## Maximum shift of a host atom and defect formation energy of point defects in crystals that contain silicon

For 11 point defects in crystals that contain silicon we calculated maximum shift of a host atom and defect formation energy with SevenNet-l3i5, using SevenNet, and collected the results in the table.

\begin{tabular}{lrrrr}
\hline
crystal & crystal structure & defect & max. shift of a host atom (Å) & defect formation energy (eV) \\
\hline
SiGe & wurtzite & Si-on-Ge antisite, cell of 36 atoms & 0.05 & 0.042 \\
NdRh2Si2 & I4/mmm & Si vacancy, cell of 24 atoms & 0.07 & 2.488 \\
Si2GeN4 & Pm & Si-on-Ge antisite (site 2 of 2), cell of 28 atoms & 0.08 & -2.508 \\
Si2Ge5Sn & P3m1 & Si-on-Ge antisite (site 5 of 5), cell of 32 atoms & 0.08 & 0.257 \\
Ge2SiN4 & Cc & Si-on-Ge antisite (site 2 of 2), cell of 28 atoms & 0.10 & -2.421 \\
ZrCuSi2 & P4/nmm & Si-on-Cu antisite, cell of 32 atoms & 0.11 & 0.132 \\
NiSi & P2\_13 & H interstitial, cell of 33 atoms & 0.16 & 1.038 \\
PtSi & Pnma & Si-on-Pt antisite, cell of 32 atoms & 0.23 & 3.386 \\
Si3GeO8 & C2/m & O vacancy (site 1 of 3), cell of 35 atoms & 0.24 & 5.086 \\
SiGe3Sn2N8 & Pm & Sn vacancy (site 2 of 2), cell of 27 atoms & 0.26 & 7.468 \\
Si5Ge3 & R3m & Ge vacancy (site 3 of 3), cell of 31 atoms & 0.28 & 2.706 \\
\hline
\end{tabular}

Crystals with a higher defect formation energy mostly have a larger maximum shift of a host atom as well. The tendency does not hold for the Si vacancy in NdRh2Si2 and the Si-on-Ge antisite in Ge2SiN4. The defect formation energy of the Si vacancy in NdRh2Si2 is higher, at 2.488 eV against -2.421 eV, but its maximum shift of a host atom is smaller: 0.07 Å against 0.10 Å. The Si-on-Ge antisite in SiGe and the Si-on-Ge antisite in Si2GeN4 also go against the tendency. The defect formation energy of the Si-on-Ge antisite in SiGe is higher, at 0.042 eV compared with -2.508 eV for the Si-on-Ge antisite in Si2GeN4, but its maximum shift of a host atom is smaller, with 0.05 Å against 0.08 Å.

The defect energies are for neutral defects, with atoms exchanged with the pure elements.